Let us work through a set of 9 crystals of two elements. Their density of states near the Fermi level and Fermi velocity were calculated with VASP at the SCAN level and are listed below. The atomic positions and cell shapes were taken from a relaxation with r2SCAN. The mean atomic mass listed here follows from the formula and does not depend on the calculations.

```
crystal   structure  DOS within 0.2 eV of the Fermi level (states/eV per atom)  mean atomic mass (u)  mean Fermi velocity (×10⁵ m/s)
NbW            Cmme                                                      0.645                   138                           6.238
BaLi2        P6/mmm                                                      0.712                    50                           4.622
SrPb           Cmcm                                                      0.406                   147                           5.063
VNi2           Immm                                                      0.813                    56                           3.624
InAg3    Cu3Au type                                                      0.286                   110                          13.035
PdBi      CsCl type                                                      0.391                   158                          10.507
InS       rock salt                                                      0.470                    73                           7.955
InAs      rock salt                                                      0.547                    95                           8.494
SiSn      NiAs type                                                      0.471                    73                          10.659
```

Now compare density of states near the Fermi level with Fermi velocity. On the whole, the crystals with a higher density of states near the Fermi level are the ones whose Fermi velocity is lower. An exception appears with InAs and SrPb. Although InAs has the higher density of states near the Fermi level (0.547 states/eV per atom against 0.406 states/eV per atom), its Fermi velocity of 8.494 ×10⁵ m/s is higher than the 5.063 ×10⁵ m/s of SrPb. The highest Fermi velocity in the table belongs to InAg3 (13.035 ×10⁵ m/s). The lowest belongs to VNi2 (3.624 ×10⁵ m/s).